Here I have collected band gap and mean nearest-neighbour distance for 12 films that contain aluminium. All values were calculated with PBE, using VASP.

\begin{tabular}{lrrrr}
\hline
crystal & crystal structure & film & band gap (eV) & mean nearest-neighbour distance (Å) \\
\hline
AlWBi(100) & I4mm & 7.0 Å & 0.00 & 2.6160 \\
AlGaO3(10-11) & R-3 & 16.3 Å & 2.51 & 1.8612 \\
Al2Pd3(110) & I4/mmm & 6.5 Å & 0.00 & 2.5369 \\
Al3NiPt(11-20) & P3m1 & 8.3 Å & 0.00 & 2.4692 \\
Al3In2N5(11-20) & – & 8 Å, In at the surface & 0.91 & 1.9400 \\
Al2Ni(010) & P2\_1/m & 7.0 Å & 0.00 & 2.3876 \\
ScAlN2(10-10) & R-3m & 3.5 Å & 1.46 & 1.9481 \\
MgAl(10-10) & R-3m & 6.2 Å & 0.00 & 2.8638 \\
Al4CuIr(100) & – & 13 Å, Ir at the surface & 0.00 & 2.5830 \\
TiAl2(001) & I4\_1/amd & 18.2 Å & 0.00 & 2.7357 \\
Ti2Al3Si(010) & – & 12 Å, Si at the surface & 0.00 & 2.7353 \\
Al3Ni(010) & Pnma & 11.1 Å & 0.00 & 2.4159 \\
\hline
\end{tabular}

Broadly, a larger band gap comes with a smaller mean nearest-neighbour distance in this table, although the pattern is not strict. Compare ScAlN2(10-10) and Al3In2N5(11-20): band gap 1.46 eV and 0.91 eV, mean nearest-neighbour distance 1.9481 Å and 1.9400 Å. Here the crystal with the larger band gap has the larger mean nearest-neighbour distance, against the trend.